### Computed substitution energy, distance to the site's neighbours and density of states near the Fermi level: point defects in crystals that contain oxygen

Using the unnamed code with PBEsol, we computed substitution energy, distance to the site's neighbours and density of states near the Fermi level for 12 point defects in crystals that contain oxygen. The values follow.

| crystal | crystal structure | defect | substitution energy (eV) | mean distance to neighbours (Å) | DOS within 0.4 eV of the Fermi level (states/eV per atom) |
|---|---|---|---|---|---|
| RuWO4 | P-42_1m | P-doped, cell of 24 atoms | 3.97 | 2.13 | 0.28 |
| La3GaO | Pm-3m | S-doped, cell of 35 atoms | 3.28 | 2.66 | 0.71 |
| Al2CuO4 | spinel | Ge-doped, cell of 28 atoms | 2.65 | 1.91 | 0.47 |
| Sr6TaO8 | Fm-3m | Pb-doped, cell of 30 atoms | 2.52 | 2.77 | 0.09 |
| HfTi2WO8 | Pm | Ta-doped, cell of 48 atoms | 0.95 | 1.94 | 0.15 |
| Sc6In2O | Fm-3m | Pb-doped, cell of 36 atoms | 0.15 | 3.16 | 1.03 |
| MoSnO4 | I4_1md | W-doped, cell of 24 atoms | -0.08 | 1.97 | 0.32 |
| Ba2TiNbO6 | P4/mmm | F-doped, cell of 30 atoms | -0.24 | 2.20 | 0.25 |
| VO2 | Pnma | Nb-doped, cell of 24 atoms | -0.71 | 1.99 | 0.49 |
| IrO2 | P4_2/mnm | Ru-doped, cell of 24 atoms | -0.81 | 1.97 | 0.47 |
| Sr2Cu3O5 | Cmmm | Li-doped, cell of 40 atoms | -1.98 | 2.03 | 0.25 |
| ReO3 | P6_322 | Nb-doped, +1.5% biaxial strain in the (0001) plane, cell of 24 atoms | -2.98 | 1.97 | 0.25 |

No clear link between the density of states near the Fermi level and the distance to the site's neighbours appears here. Pb-doped Sc6In2O shows the highest density of states near the Fermi level here (1.03 states/eV per atom), while Pb-doped Sr6TaO8 shows the lowest (0.09 states/eV per atom). The defects are neutral, and their energies are for atoms exchanged with the pure elements.